### Crystals of space group Fmm2: density and volume per atom

We calculated the density and volume per atom of 9 crystals of space group Fmm2. The method was PBEsol, and the program was VASP. A calculated result does not mean the crystal can be made. Some of the crystals here are known only on paper.

| crystal | density (g/cm³) | volume per atom (Å³) |
|---|---|---|
| Na3PSe2S2 | 2.993 | 22.33 |
| Al2In2As3P | 4.535 | 24.69 |
| In2B2SbP3 | 5.059 | 19.12 |
| BaAg2GeSe2S2 | 5.542 | 24.26 |
| Al3Cu2Ru | 6.316 | 13.55 |
| Al3Cu2Ir | 8.118 | 13.65 |
| Ta3MoSi2 | 12.447 | 15.45 |
| PtRu7 | 13.876 | 13.50 |
| Ag2Hg4Pd3 | 14.054 | 17.56 |

Crystals with a higher density mostly have a smaller volume per atom. There are exceptions. Al3Cu2Ru and Ag2Hg4Pd3 are a counterexample. With 14.054 g/cm³ against 6.316 g/cm³, Ag2Hg4Pd3 has the higher density. But its volume per atom is larger: 17.56 Å³, against 13.55 Å³ for Al3Cu2Ru. Density equals mean atomic mass divided by volume per atom. For Ag2Hg4Pd3 the volume per atom is larger than for Al3Cu2Ru. But the mean atomic mass is also larger, 148.6 u against 51.5 u. The mass wins, and Ag2Hg4Pd3 is denser. Of the crystals here, 3 contain phosphorus. For them the mean volume per atom is 22.05 Å³, against 16.33 Å³ for the others. Of all crystals here, Al2In2As3P has the largest volume per atom. Its value is 24.69 Å³. The smallest volume per atom belongs to PtRu7, with 13.50 Å³.